### Computed ionisation energy, electron affinity and band gap of single layers

For 17 single layers, the ionisation energy, electron affinity and band gap were computed with HSE06@PBE in GPAW 26.7.0. The table shows them. These values rest on structures relaxed with LDA.

| crystal | ionisation energy (eV) | electron affinity (eV) | band gap (eV) |
|---|---|---|---|
| ZnCd3F8 | 10.4 | 4.2 | 6.21 |
| ZnCd3Cl8 | 8.7 | 3.1 | 5.64 |
| MgBr2 | 8.0 | 1.8 | 6.20 |
| ZnCd3Br8 | 7.8 | 3.1 | 4.69 |
| Mg4IBr7 | 7.4 | 1.9 | 5.57 |
| ZrHfN2Cl2 | 7.3 | 3.9 | 3.38 |
| PtS2 | 7.0 | 4.3 | 2.63 |
| Mg4I5Br3 | 6.9 | 2.2 | 4.72 |
| ZrS2 | 6.9 | 4.8 | 2.05 |
| PtSnS4 | 6.6 | 4.5 | 2.09 |
| ZrSeS | 6.1 | 4.7 | 1.40 |
| ZnO | 6.0 | 3.3 | 2.72 |
| WMoS4 | 6.0 | 3.6 | 2.42 |
| WS2 | 5.9 | 3.3 | 2.56 |
| MoSe2 | 5.4 | 3.3 | 2.07 |
| Sb2Te2S | 5.0 | 4.0 | 1.02 |
| SnBi2Te4 | 5.0 | 4.1 | 0.91 |

- In most cases, the crystal with the higher ionisation energy also has the larger band gap.
- Not every pair follows the tendency. ZrS2 has a higher ionisation energy than ZnO (6.9 eV against 6.0 eV), yet its band gap of 2.05 eV is smaller than the 2.72 eV of ZnO.
- The 3 crystals that contain cadmium have a mean band gap of 5.51 eV. For the others the mean is 2.84 eV.
- ZnCd3F8 has the largest band gap in the table (6.21 eV). The smallest band gap belongs to SnBi2Te4 (0.91 eV).